## Comparing crystals of space group C2 that contain nitrogen by mean nearest-neighbour distance and formation energy

In this example, UPET and PET-OMAD-S were used to calculate the mean nearest-neighbour distance and formation energy for 7 crystals of space group C2 that contain nitrogen, and the results are collected in the table below. Only the mean atomic mass is not calculated here. It is simply derived from the formula of each crystal. Remember that some of these crystals exist only on paper, and calculations of this kind do not show whether all of them can be made.

```
crystal	mean atomic mass (u)	mean nearest-neighbour distance (Å)	formation energy (eV/atom)
Ta2Nb2AsN3	83.08	2.25	-0.7760
ScInN2	46.95	2.24	-0.9205
TaNb3N4	64.46	2.21	-1.2942
NbW2CN2	83.44	2.18	-0.6295
ScGaN2	35.67	2.13	-1.0921
ScAlN2	24.99	2.07	-1.6357
NaLi3H8N4	6.74	1.31	-0.5192
```

Looking down the column, Ta2Nb2AsN3 has the largest mean nearest-neighbour distance in the table (2.25 Å), while NaLi3H8N4 has the smallest (1.31 Å). One trend stands out: when the mean atomic mass is higher, the mean nearest-neighbour distance is in most cases larger too.

Looking closely, NbW2CN2 and ScInN2 do not fit the pattern. The mean atomic mass is 83.44 u for NbW2CN2 and 46.95 u for ScInN2, while the mean nearest-neighbour distance is 2.18 Å for NbW2CN2 and 2.24 Å for ScInN2, so the mean nearest-neighbour distance of NbW2CN2 is smaller. Consider the series ScAlN2 2.07 Å, ScGaN2 2.13 Å, ScInN2 2.24 Å. From one crystal to the next, a single element is replaced by the one below it in the same group, and each time the mean nearest-neighbour distance increases.